## Table of longitudinal speed of sound, bulk modulus, Poisson's ratio and elastic constant C13 for crystals that contain niobium

The table below lists longitudinal speed of sound, bulk modulus, Poisson's ratio and elastic constant C13 for 10 crystals that contain niobium, all calculated with PBEsol in the unnamed code.

```
crystal    structure  longitudinal speed of sound (km/s)  bulk modulus (GPa)  Poisson's ratio  C13 (GPa)
NbGaO4         I-4m2                               6.874                 180             0.38     142.53
Nb8Au         I4/mmm                               5.129                 190             0.37     144.86
Ta6Nb            R-3                               4.288                 204             0.36     158.01
Nb2RuC      P6_3/mmc                               6.374                 257             0.35     166.31
Nb7Ru         I4/mmm                               5.657                 203             0.35     140.77
Nb3Se4        P6_3/m                               4.781                  85             0.25      71.16
HfNb3N4        P-6m2                               7.677                 324             0.24     165.35
TiNb2AlC2   P6_3/mmc                               7.875                 202             0.23     130.95
Zr3NbC2N2       R-3m                               8.388                 272             0.22     171.76
NbSi2         P6_422                               8.213                 188             0.19      82.81
```

The Poisson's ratio and the longitudinal speed of sound mostly move in opposite directions in this table. NbGaO4 runs against this tendency: its Poisson's ratio of 0.38 is higher than that of Nb3Se4 (0.25), yet its longitudinal speed of sound, 6.874 km/s, is higher than the 4.781 km/s of Nb3Se4.